## Minimum direct gap and volume per atom of crystals that contain germanium

Calculated quantities: minimum direct gap and volume per atom. Set: 7 crystals that contain germanium. Method: PBEsol+D3. Program: GPAW. The mean atomic mass is not a calculated result. It follows directly from the chemical formula.

| crystal | mean atomic mass (u) | minimum direct gap (eV) | volume per atom (Å³) |
|---|---|---|---|
| ZnGeN2 (R-3m) | 42 | 1.1 | 9.334 |
| CdGeO3 (R-3c) | 47 | 1.1 | 10.324 |
| CaLi2GeO4 (I-42m) | 24 | 4.3 | 10.729 |
| GeC (zinc blende) | 42 | 3.4 | 11.924 |
| Na2GeO3 (Cmc2_1) | 28 | 3.3 | 13.761 |
| CdGeP2 (I-42d) | 62 | 0.9 | 21.672 |
| CsGeBr3 (cubic perovskite) | 89 | 0.2 | 32.244 |

The largest value of minimum direct gap is found for CaLi2GeO4, the smallest for CsGeBr3. The two values are 4.3 eV and 0.2 eV. In general, where the minimum direct gap is larger, the mean atomic mass is lower.

The tendency does not hold for GeC compared with Na2GeO3. Although the minimum direct gap of GeC is larger (3.4 eV against 3.3 eV), its mean atomic mass, 42 u, is higher than the 28 u of Na2GeO3. Averaged over the 3 crystals that contain oxygen, the minimum direct gap is 2.9 eV. Averaged over the rest, it is 1.4 eV.